## Current results on work function and density of states near the Fermi level for films with (010) faces that contain germanium

In this round I calculated work function and density of states near the Fermi level for 10 films with (010) faces that contain germanium using VASP with r2SCAN, and I list the values here. For the structures I used geometries previously relaxed with PBE.

```
crystal         crystal structure                     film  work function (eV)  DOS within 0.2 eV of the Fermi level (states/eV per atom)
TiGe2(010)                   Fddd                   10.8 Å               4.667                                                       0.47
WSiGe(010)                   Cmmm                   12.1 Å               4.391                                                       0.39
MoGe2(010)                   Pnma                    5.2 Å               4.677                                                       0.49
Ni2PtGe3(010)                   –  10 Å, Pt at the surface               4.989                                                       0.33
NiPdSiGe(010)              Pmn2_1                   11.5 Å               4.838                                                       0.52
Si2Ge2SnC(010)                 Cm                    5.5 Å               4.545                                                       0.28
Pd2SiGe(010)               Pmc2_1                   18.8 Å               4.348                                                       0.38
NiGe(010)                       –  10 Å, Ni at the surface               4.668                                                       0.39
Pt4SiGe(010)                 C2/m                    8.0 Å               5.104                                                       0.49
MoGeO4(010)                  Cmmm                   10.1 Å               5.306                                                       0.25
```

I find the largest work function for MoGeO4(010), at 5.306 eV, and the smallest work function for Pd2SiGe(010), at 4.348 eV. In this table, the work function and the density of states near the Fermi level show no clear connection.